Listed below are the distance to the site's neighbours and density of states near the Fermi level of 10 zinc-doped crystals, each of them calculated at the BEEF-vdW level with VASP.

| crystal | crystal structure | defect | mean distance to neighbours (Å) | DOS within 0.4 eV of the Fermi level (states/eV per atom) |
|---|---|---|---|---|
| Al3Pt2 | P-3m1 | Zn-doped, cell of 45 atoms | 2.8370 | 0.21 |
| Rh | fcc | Zn-doped, cell of 27 atoms | 2.7210 | 1.56 |
| AlNi7 | Fm-3m | Zn-doped, cell of 32 atoms | 2.5267 | 1.28 |
| AlCo | CsCl type | Zn-doped, cell of 32 atoms | 2.4941 | 0.47 |
| HfNi2Si2 | I4/mmm | Zn-doped, cell of 25 atoms | 2.3592 | 0.60 |
| TiTaAl2 | P4/mmm | Zn-doped, cell of 32 atoms | 2.8545 | 0.64 |
| V3Cu2 | I4/mmm | Zn-doped, cell of 25 atoms | 2.7586 | 0.82 |
| TiAlCu2 | Heusler | Zn-doped, cell of 32 atoms | 2.6288 | 0.48 |
| GaFe3 | Cu3Au type | Zn-doped, cell of 32 atoms | 2.5914 | 0.64 |
| Al2Pt | antifluorite | Zn-doped, cell of 24 atoms | 2.6307 | 0.40 |

Of all the crystals listed, Zn-doped TiTaAl2 shows the largest distance to the site's neighbours (2.8545 Å), while the smallest distance to the site's neighbours belongs to Zn-doped HfNi2Si2 (2.3592 Å). For the crystals considered here, knowing the distance to the site's neighbours says little about the density of states near the Fermi level, as no consistent relation between them can be seen.